**Band gap, formation energy and volume per atom of crystals that contain oxygen**

The table lists the band gap, formation energy and volume per atom of 8 crystals that contain oxygen, calculated with PBE in VASP.

```
crystal      structure  band gap (eV)  formation energy (eV/atom)  volume per atom (Å³)
HfGeO4           I-4m2           2.76                       -2.51                  12.6
KTi2BiO6          Pmm2           2.64                       -2.48                  14.0
K2NaNb3O9         P3m1           2.42                       -2.55                  13.2
Al2Ga5BiO12         R3           1.90                       -1.96                  10.5
Na2TiPbO4        I-4m2           0.72                       -1.85                  13.6
HfNb2Pb3O9      P4/mmm           0.00                       -2.19                  13.9
MnCuO2          P4/mmm           0.00                       -0.96                  10.5
Sc2CO            P-6m2           0.00                       -1.79                  14.2
```

Among the listed crystals, the formation energy of MnCuO2 is highest and that of K2NaNb3O9 is lowest, with -0.96 eV/atom and -2.55 eV/atom respectively. A tendency is seen for the formation energy to be lower where the band gap is larger. Against this tendency, the formation energy of Na2TiPbO4 (-1.85 eV/atom) is higher than that of HfNb2Pb3O9 (-2.19 eV/atom), even though the band gap of Na2TiPbO4 (0.72 eV) is larger than that of HfNb2Pb3O9 (0.00 eV). Calculated volumes are usually slightly overestimated by PBE, and the densities are slightly underestimated as a result.